**Calculated elastic constant C13 and minimum optical phonon frequency for crystals of space group P6_3/mmc**

We calculated the elastic constant C13 and minimum optical phonon frequency of 12 crystals of space group P6_3/mmc with MACE-MPA-0. The runs were done in MACE. The table below collects the results.

```json
[
  {"crystal": "Nb2SbC", "C13 (GPa)": 156.9, "min. optical phonon at Γ (cm⁻¹)": 68.97},
  {"crystal": "PaPt3", "C13 (GPa)": 153.1, "min. optical phonon at Γ (cm⁻¹)": 68.38},
  {"crystal": "Ti4Al3C6", "C13 (GPa)": 122.3, "min. optical phonon at Γ (cm⁻¹)": 53.03},
  {"crystal": "GaRu3", "C13 (GPa)": 192.6, "min. optical phonon at Γ (cm⁻¹)": 52.22},
  {"crystal": "Cr2AlSi", "C13 (GPa)": 66.3, "min. optical phonon at Γ (cm⁻¹)": 47.90},
  {"crystal": "Hf3AlC2", "C13 (GPa)": 95.6, "min. optical phonon at Γ (cm⁻¹)": 40.27},
  {"crystal": "RbAuTe2", "C13 (GPa)": 22.6, "min. optical phonon at Γ (cm⁻¹)": 20.77},
  {"crystal": "PbBiO2", "C13 (GPa)": 52.6, "min. optical phonon at Γ (cm⁻¹)": 19.97},
  {"crystal": "CsTaCl3", "C13 (GPa)": 13.4, "min. optical phonon at Γ (cm⁻¹)": -39.60},
  {"crystal": "BaZrS3", "C13 (GPa)": 18.7, "min. optical phonon at Γ (cm⁻¹)": -68.85},
  {"crystal": "MnFeSi", "C13 (GPa)": 44.7, "min. optical phonon at Γ (cm⁻¹)": -149.66},
  {"crystal": "Sb2CS", "C13 (GPa)": 85.5, "min. optical phonon at Γ (cm⁻¹)": -165.82}
]
```

The minimum optical phonon frequency reaches its maximum of 68.97 cm⁻¹ for Nb2SbC. Its minimum, −165.82 cm⁻¹, belongs to Sb2CS. A higher elastic constant C13 usually goes with a higher minimum optical phonon frequency in this set. The trend does not hold for Sb2CS and RbAuTe2. Sb2CS has an elastic constant C13 of 85.5 GPa, which is higher than the 22.6 GPa of RbAuTe2. Its minimum optical phonon frequency of −165.82 cm⁻¹ is still lower than the 20.77 cm⁻¹ of RbAuTe2. Negative entries in the phonon table denote imaginary frequencies. An imaginary frequency indicates that the structure is not stable in this form.